Computed volume per atom, Poisson's ratio and bulk modulus of crystals that contain nitrogen

Below are 14 crystals that contain nitrogen with their volume per atom, Poisson's ratio and bulk modulus. Each value was calculated in MACE 0.3.16 with MACE-MPA-0.

| crystal | structure | volume per atom (Å³) | Poisson's ratio | bulk modulus (GPa) |
|---|---|---|---|---|
| CrMo2N3 | R-3 | 9.5 | 0.29 | 404.0 |
| TaNb3N4 | Cm | 11.0 | 0.31 | 351.0 |
| Zr4Nb2CN5 | P-3m1 | 11.8 | 0.27 | 288.0 |
| Sc7ZrN8 | Fm-3m | 11.6 | 0.18 | 202.4 |
| YSc2N3 | Cmcm | 12.7 | 0.19 | 186.8 |
| Y2ScGaN4 | R3m | 12.6 | 0.30 | 173.3 |
| YGa2N3 | P-3m1 | 11.3 | 0.39 | 164.3 |
| GdY2N3 | P-3m1 | 15.1 | 0.21 | 159.4 |
| ScAl2N3 | Cc | 11.5 | 0.28 | 155.6 |
| Zr3Si3N8 | Imm2 | 12.1 | 0.31 | 139.2 |
| Sc3GaIn2N6 | R3 | 14.4 | 0.32 | 115.8 |
| ScIn2N3 | Cc | 15.6 | 0.33 | 114.2 |
| LaMgNO | P4/mmm | 15.0 | 0.25 | 99.8 |
| Hf2GeN4 | P2_1/m | 14.7 | 0.30 | 95.2 |

In most cases, the bulk modulus is lower where the volume per atom is larger. This is a tendency, not a rule. One exception is YSc2N3. It has a larger volume per atom than ScAl2N3 (12.7 Å³ against 11.5 Å³), but its bulk modulus is higher (186.8 GPa against 155.6 GPa). CrMo2N3 has the highest bulk modulus in the table, 404.0 GPa. Hf2GeN4 has the lowest bulk modulus, 95.2 GPa.